Density of states near the Fermi level and Fermi velocity in crystals of two elements

With r2SCAN+rVV10 in VASP 6.6.1, we calculate the density of states near the Fermi level and Fermi velocity of 15 crystals of two elements and list them below. All structures here are relaxed beforehand with PBE+D3(BJ). The mean atomic mass does not come from the calculations. It follows from the formula.

| crystal | structure | DOS within 0.2 eV of the Fermi level (states/eV per atom) | mean atomic mass (u) | mean Fermi velocity (×10⁵ m/s) |
|---|---|---|---|---|
| TaTe2 | CdI2 type | 0.539 | 145.38 | 5.8 |
| VTe2 | CdI2 type | 0.640 | 102.05 | 2.7 |
| PtTe2 | CdI2 type | 0.388 | 150.09 | 5.9 |
| CuSe | P4/nmm | 0.668 | 71.26 | 4.5 |
| YCl | R-3m | 1.630 | 62.18 | 1.0 |
| GaSe | rock salt | 0.394 | 74.35 | 10.1 |
| InSe | zinc blende | 0.586 | 96.90 | 4.9 |
| CrN | I4/mmm | 0.600 | 33.00 | 3.3 |
| IrTe2 | CdI2 type | 0.534 | 149.14 | 6.4 |
| TiSe2 | CdI2 type | 0.246 | 68.60 | 3.9 |
| TaS2 | CdI2 type | 0.449 | 81.69 | 5.8 |
| CuSe | wurtzite | 0.707 | 71.26 | 5.0 |
| MoN | I4/mmm | 0.468 | 54.98 | 4.5 |
| TaSe2 | CdI2 type | 0.459 | 112.96 | 5.9 |
| VS2 | CdI2 type | 0.671 | 38.35 | 3.5 |

We find the highest Fermi velocity for GaSe, at 10.1 ×10⁵ m/s, and the lowest Fermi velocity for YCl, at 1.0 ×10⁵ m/s. On the whole, the crystals with the higher Fermi velocity also have the higher mean atomic mass. Compare CuSe (P4/nmm) and VTe2. The Fermi velocity of CuSe (P4/nmm) is higher, 4.5 ×10⁵ m/s against 2.7 ×10⁵ m/s, but its mean atomic mass is lower: 71.26 u against 102.05 u. The series TaS2 5.8 ×10⁵ m/s, TaSe2 5.9 ×10⁵ m/s, TaTe2 5.8 ×10⁵ m/s changes one element down a group, and the Fermi velocity goes up at some steps and down at others.